For this exercise we take 8 crystals of space group Imm2 and tabulate their mean nearest-neighbour distance and band gap, values that were calculated with vdW-DF-cx using SIESTA.

| crystal | mean nearest-neighbour distance (Å) | band gap (eV) |
|---|---|---|
| Mg2Zn2SiSnO8 | 1.90 | 1.788 |
| Zn5TeSeS3 | 2.42 | 1.080 |
| CrW2MoO12 | 1.77 | 0.288 |
| MgHg4Te5 | 2.80 | 0.177 |
| HfTaMoC3 | 2.22 | 0.000 |
| AuSi2P3 | 2.28 | 0.000 |
| CuSi2P3 | 2.25 | 0.000 |
| ZrHf2Ti2N5 | 2.18 | 0.000 |

In this set of crystals, knowing the mean nearest-neighbour distance tells us little about the band gap.